## Table of change in volume per atom and distance to the site's neighbours for point defects in crystals that contain arsenic

The table lists the change in volume per atom and distance to the site's neighbours of 14 point defects in crystals that contain arsenic, calculated with PBEsol in VASP 6.6.1.

| crystal | crystal structure | defect | change in volume (%) | mean distance to neighbours (Å) |
|---|---|---|---|---|
| Rb2Ca2SbAs | P4mm | 12.5% Ba, +1.5% biaxial strain in the (001) plane | 0.0 | 4.028 |
| Na2Mn2SbAs | P4mm | Mg-doped, cell of 24 atoms | -2.3 | 2.980 |
| Ga3SbAsP | Imm2 | 6.67% Pb | 2.7 | 2.782 |
| Na2MgZnAs2 | P-4m2 | Al-doped, −2% biaxial strain in the (001) plane, cell of 24 atoms | 0.9 | 2.775 |
| AlInAs2 | R3m | 25% Cd | -0.6 | 2.627 |
| In5SbAs4 | R3m | 6.67% Mg | -0.6 | 2.611 |
| SrIn2As2 | P6_3/mmc | Si-doped, cell of 30 atoms | -0.5 | 2.605 |
| CdGeAs2 | I-42d | 25% Ga | -0.7 | 2.494 |
| Ga2InAsP2 | P3m1 | Ge-doped, cell of 24 atoms | 0.9 | 2.474 |
| AlGaInAs3 | P3m1 | 12.5% Zn | -0.4 | 2.456 |
| TaNbAsP | Pc | 25% O | -4.4 | 2.418 |
| AlGaAsP | Pmm2 | 12.5% Zn | -0.4 | 2.384 |
| GaB5As6 | Pmm2 | Zn-doped, cell of 24 atoms | 3.8 | 2.345 |
| Ga6As5P | P3m1 | Be-doped, cell of 36 atoms | -1.6 | 2.259 |

Of all the crystals listed, Rb2Ca2SbAs with 12.5% Ba has the largest distance to the site's neighbours (4.028 Å) and Be-doped Ga6As5P the smallest (2.259 Å). No clear connection between distance to the site's neighbours and change in volume per atom appears among the crystals listed.